### Crystals of space group Imm2 that contain sulfur: calculated lattice parameter a and transverse speed of sound

This table holds the lattice parameter a and transverse speed of sound that I calculated for 15 crystals of space group Imm2 that contain sulfur. The calculations were done with PET-OMat-S in UPET.

```
crystal,a (Å),transverse speed of sound (km/s)
Hg5TeSe2S2,4.419,1.36
Hg5TeSe3S,4.455,1.38
Cd5TeSe3S,4.414,1.71
MgCdHg3S5,4.202,1.73
Cd5Se4S,4.349,1.73
MgCd2Te2S,4.477,1.78
MgCd2Se2S,4.271,1.92
BeHg2S3,3.877,1.94
Mg4CdSe4S,4.231,2.14
Ga2Se2S,3.891,2.17
Mg5TeSe3S,4.280,2.21
Mg3TeSeS,4.306,2.24
Cu2GeTeS2,3.960,2.44
Mg7SeS6,4.057,2.91
Nb2GeS,3.358,3.31
```

The highest transverse speed of sound in the table belongs to Nb2GeS (3.31 km/s), the lowest to Hg5TeSe2S2 (1.36 km/s). Sorting by lattice parameter a shows a tendency: the crystals with a larger lattice parameter a mostly have a lower transverse speed of sound. An exception is Mg3TeSeS: its lattice parameter a (4.306 Å) is larger than that of MgCdHg3S5 (4.202 Å), yet its transverse speed of sound (2.24 km/s) is higher than that of MgCdHg3S5 (1.73 km/s).